Below are calculated values of the formation energy, density of states near the Fermi level, band gap and volume per atom for 10 crystals of space group P-43m. The method throughout was PBEsol, run in Quantum ESPRESSO.

```
crystal   formation energy (eV/atom)  DOS within 0.2 eV of the Fermi level (states/eV per atom)  band gap (eV)  volume per atom (Å³)
Ga3SbN4                      -0.0528                                                       0.27           0.00                13.072
Mg3Ni3P4                     -0.4467                                                       0.38           0.00                15.893
Mo3SiC4                       0.4642                                                       0.66           0.00                12.034
Zn4OsN4                       0.4579                                                       0.31           0.00                12.516
Mg3Cu3P4                     -0.2078                                                       0.47           0.00                17.384
CrInF4                       -1.9401                                                       0.98           0.00                20.328
W3SiC4                        0.4906                                                       0.49           0.00                12.138
MnInF4                       -2.0053                                                       0.22           0.00                17.861
Mg4VN4                       -0.4096                                                       0.33           0.00                12.098
B3AsN4                       -0.0682                                                       0.29           0.00                 7.633
```

For volume per atom, the extremes are CrInF4 at 20.328 Å³ and B3AsN4 at 7.633 Å³, the former being the largest and the latter the smallest in the set. There is a general tendency in the table for a larger volume per atom to go with a lower formation energy, although it does not hold for every pair. Ga3SbN4 goes against this: its volume per atom is larger than that of Mg4VN4 (13.072 Å³ against 12.098 Å³), yet its formation energy is higher (-0.0528 eV/atom against -0.4096 eV/atom). Mean volume per atom: 11.330 Å³ for the 4 crystals that contain nitrogen, 15.940 Å³ for all the others.